## Crystals of space group R-3m that contain oxygen and their band gaps

For 9 crystals of space group R-3m that contain oxygen we compute the band gaps with WC, using Quantum ESPRESSO, and collect the results in the table below. A relaxation with PBEsol precedes these calculations and fixes the crystal structures. Unlike the other columns, the mean atomic mass requires no calculation, since the formula determines it.

| crystal | mean atomic mass (u) | band gap (eV) |
|---|---|---|
| CaHgO2 | 68 | 2.228 |
| Na2VMn3O8 | 28 | 0.000 |
| Zn2GaIn3O8 | 48 | 1.336 |
| NaMoO2 | 38 | 0.000 |
| CoPtO2 | 72 | 0.000 |
| SrZr2Nb2Pb2O12 | 56 | 2.231 |
| SrHgO2 | 80 | 2.282 |
| GaCuO2 | 41 | 0.886 |
| Mg3ZnO4 | 25 | 3.264 |

The mean atomic mass does not follow the band gap in any evident way here.